Comparing densities among crystals that contain selenium

For 8 crystals that contain selenium, the densities were computed with PBE. The program used was the unnamed code. The table summarises the results. The mean atomic mass is included for comparison. It is fixed by the formula and is not a computed result.

```
crystal                    density (g/cm³)  mean atomic mass (u)
Mg2Se (P4_2/nmc)                      2.57                    43
ZnSe3 (P-42_1m)                       3.95                    76
YNbSe3 (cubic perovskite)             4.55                    84
TiMoSe4 (P4/mmm)                      5.38                    77
As2Se (I4_1/amd)                      5.74                    76
SnSe (Pnma)                           5.79                    99
Si3Bi2TeSe2 (P4/mmm)                  6.64                    98
W2Se (R-3m)                          14.34                   149
```

Of the crystals in the table, W2Se has the highest density, 14.34 g/cm³, and Mg2Se has the lowest, 2.57 g/cm³. The table suggests a connection between mean atomic mass and density. Crystals with a higher mean atomic mass usually show a higher density as well. The tendency does not hold for every pair. Compare YNbSe3 and As2Se: YNbSe3 has the higher mean atomic mass (84 u against 76 u), while its density is lower (4.55 g/cm³ against 5.74 g/cm³). Although the atoms of YNbSe3 are heavier on average than those of As2Se, YNbSe3 has the lower density. This follows from the volumes per atom, 30.5 Å³ for YNbSe3 and 22.1 Å³ for As2Se. Density equals mean atomic mass divided by volume per atom, and here the larger volume outweighs the larger mass.